### Point defects in crystals that contain oxygen and their calculated outward shift of the neighbours, maximum shift of a host atom and defect formation energy

The following table gives calculated values of outward shift of the neighbours, maximum shift of a host atom and defect formation energy for 13 point defects in crystals that contain oxygen. The calculations were carried out in MACE 0.3.16 at the MACE-MPA-0+D3(BJ) level.

```
crystal    crystal structure                                      defect  mean outward shift of neighbours (Å)  max. shift of a host atom (Å)  defect formation energy (eV)
BaTiO3      cubic perovskite                Ba vacancy, cell of 39 atoms                                  0.04                           0.07                          8.43
SbPO4                 P2_1/m                Sb vacancy, cell of 23 atoms                                  0.43                           1.14                          7.21
MgZn2O3                P-3m1                Mg vacancy, cell of 23 atoms                                  0.13                           0.14                          6.78
Lu2TaNbO8                 P2   O vacancy (site 1 of 4), cell of 23 atoms                                  0.02                           0.11                          6.19
In2Si2O7                C2/m   O vacancy (site 2 of 3), cell of 32 atoms                                 -0.34                           0.34                          5.62
Sr3Ti2O7              I4/mmm   O vacancy (site 3 of 3), cell of 23 atoms                                  0.14                           0.14                          5.33
ZnSiO3                   R32         Zn-on-Si antisite, cell of 40 atoms                                  0.20                           0.28                          5.32
KBe2BO3F2                R32                 K vacancy, cell of 35 atoms                                  0.14                           0.15                          4.92
LiH2BrO                 Cmcm  Li vacancy (2-fold site), cell of 39 atoms                                  0.14                           0.15                          4.04
LiHO                       –          H vacancy, sheet, cell of 23 atoms                                  0.09                           0.09                          3.32
TiSnPb2O6               Amm2   O vacancy (site 5 of 5), cell of 29 atoms                                 -0.35                           0.69                          3.10
KPH2SO3                   Cm                 H vacancy, cell of 31 atoms                                  0.19                           0.31                          1.57
Ba2ZrTiO6               Pmm2         Zr-on-Ti antisite, cell of 40 atoms                                  0.10                           0.15                         -0.69
```

The calculated defect formation energy reaches its largest value for the Ba vacancy in BaTiO3, namely 8.43 eV, and its smallest for the Zr-on-Ti antisite in Ba2ZrTiO6, namely -0.69 eV. Comparing the defect formation energy with the maximum shift of a host atom, we find no consistent pattern in these data. The defects are neutral, and their energies refer to atoms exchanged with the pure elements.